Distance to the site's neighbours and density of states near the Fermi level were calculated for 9 point defects in crystals that contain gallium with LDA in VASP and are collected below.

| crystal | crystal structure | defect | mean distance to neighbours (Å) | DOS within 0.4 eV of the Fermi level (states/eV per atom) |
|---|---|---|---|---|
| GaIn5As3N3 | P31m | 6.67% Ge | 2.467 | 0.207 |
| Mn2CrGaN | Pmm2 | 25% Ti | 1.991 | 1.026 |
| Ga4AsN3 | P3m1 | Ge-doped, cell of 32 atoms | 2.329 | 0.104 |
| Al5GaPN5 | P3m1 | Cd-doped, cell of 36 atoms | 2.194 | 0.029 |
| MnGaPt | P6_3/mmc | 16.7% Ti | 2.778 | 0.610 |
| GaInSb2 | R3m | 25% Sn | 2.831 | 0.178 |
| GaInSbAs | R3m | 25% Zn, +1.5% biaxial strain in the (0001) plane | 2.557 | 0.202 |
| GaInBi2 | R3m | 25% Se | 2.671 | 0.243 |
| Ga3SbAsP | P3m1 | Hg-doped, cell of 24 atoms | 2.639 | 0.099 |

Range of density of states near the Fermi level: from 0.029 states/eV per atom for Cd-doped Al5GaPN5 to 1.026 states/eV per atom for Mn2CrGaN with 25% Ti. No clear relation between density of states near the Fermi level and distance to the site's neighbours in this table.